## Mean nearest-neighbour distance, density of states near the Fermi level and work function in films with (11-20) faces that contain arsenic, calculated values

PBE calculations in VASP 6.6.1 supply the mean nearest-neighbour distance, density of states near the Fermi level and work function for the 11 films with (11-20) faces that contain arsenic of this table.

```
crystal            crystal structure                    film  mean nearest-neighbour distance (Å)  DOS within 0.2 eV of the Fermi level (states/eV per atom)  work function (eV)
Ni4As2ICl(11-20)                   –  8 Å, Cl at the surface                               2.3389                                                       0.78               5.226
Ni4As2IBr(11-20)                   –  8 Å, Br at the surface                               2.3706                                                       0.79               5.191
CdSiAs2(11-20)                   R3m                   6.2 Å                               2.4332                                                       0.62               5.045
CoNiAs2(11-20)                     –  7 Å, Co at the surface                               2.3188                                                       0.61               4.951
CoAgAs2(11-20)                 P-3m1                   7.6 Å                               2.4036                                                       0.77               4.771
MnNiAs2(11-20)                     –  7 Å, Mn at the surface                               2.4170                                                       0.74               4.743
Ni2AsI(11-20)                      –   8 Å, I at the surface                               2.4059                                                       0.63               4.617
Cr2SbAs(11-20)                 P-6m2                   5.7 Å                               2.5514                                                       0.56               4.530
NaCuAs(11-20)               P6_3/mmc                   8.1 Å                               2.5357                                                       1.01               4.441
TiAs(11-20)                 P6_3/mmc                   7.3 Å                               2.4999                                                       0.84               4.382
Sr2Ag2PbAs(11-20)              P-6m2                   7.1 Å                               2.8626                                                       0.83               3.691
```

Where the mean nearest-neighbour distance is larger, the work function is usually smaller. Ni4As2IBr(11-20) has a larger mean nearest-neighbour distance than CoNiAs2(11-20) (2.3706 Å against 2.3188 Å). Its work function, at 5.191 eV, is nevertheless larger than the 4.951 eV of CoNiAs2(11-20).